Table of formation energy, transverse speed of sound, shear modulus and bulk modulus: crystals that contain lanthanum

Each row below is one of 17 crystals that contain lanthanum, with its formation energy, transverse speed of sound, shear modulus and bulk modulus as calculated by MACE using MACE-MPA-0.

| crystal | structure | formation energy (eV/atom) | transverse speed of sound (km/s) | shear modulus (GPa) | bulk modulus (GPa) |
|---|---|---|---|---|---|
| CaLaAlO4 | I4mm | -3.35 | 4.108 | 87.9 | 158.91 |
| KLaZr2O6 | Fm-3m | -3.19 | 4.024 | 84.5 | 163.62 |
| LaZrN2 | R-3m | -1.59 | 3.953 | 113.8 | 186.01 |
| La4Zr3O12 | R-3 | -3.58 | 3.253 | 67.0 | 135.84 |
| La2AlGaO6 | C2/m | -3.15 | 3.007 | 60.6 | 178.29 |
| LaMgSi | I4_1md | -0.45 | 2.789 | 32.4 | 58.61 |
| La2TaNbO8 | C2 | -3.36 | 2.590 | 44.4 | 111.88 |
| La2LuInO6 | R3 | -3.13 | 2.482 | 43.7 | 120.64 |
| LaGa3 | Cu3Au type | -0.50 | 2.462 | 39.2 | 56.16 |
| NaLaSn2O6 | C2/m | -2.17 | 2.433 | 27.2 | 47.25 |
| LaYSb2 | R-3m | -1.22 | 2.320 | 32.4 | 53.63 |
| La8Se7SO4 | P1 | -2.65 | 2.187 | 28.6 | 65.45 |
| Ba2LaRuO6 | R-3 | -2.52 | 2.152 | 29.1 | 121.68 |
| La4BiSbO4 | P4/mmm | -2.83 | 2.104 | 30.1 | 70.23 |
| La4Sn2Pb | I-42d | -0.74 | 1.821 | 23.2 | 36.04 |
| LaSn4 | Cmcm | -0.45 | 1.654 | 19.9 | 51.34 |
| LaNbSe4 | C2/c | -1.15 | 1.548 | 13.3 | 42.02 |

Crystals with a higher bulk modulus tend to have a lower formation energy, though not in every case. An example that goes the other way: the bulk modulus of LaZrN2 (186.01 GPa) is higher than that of La2TaNbO8 (111.88 GPa), and still LaZrN2 has a higher formation energy, -1.59 eV/atom compared with -3.36 eV/atom. Grouping the rows helps here: the crystals that contain oxygen, 10 in all, have a mean formation energy of -2.99 eV/atom, and the others have a mean of -0.87 eV/atom.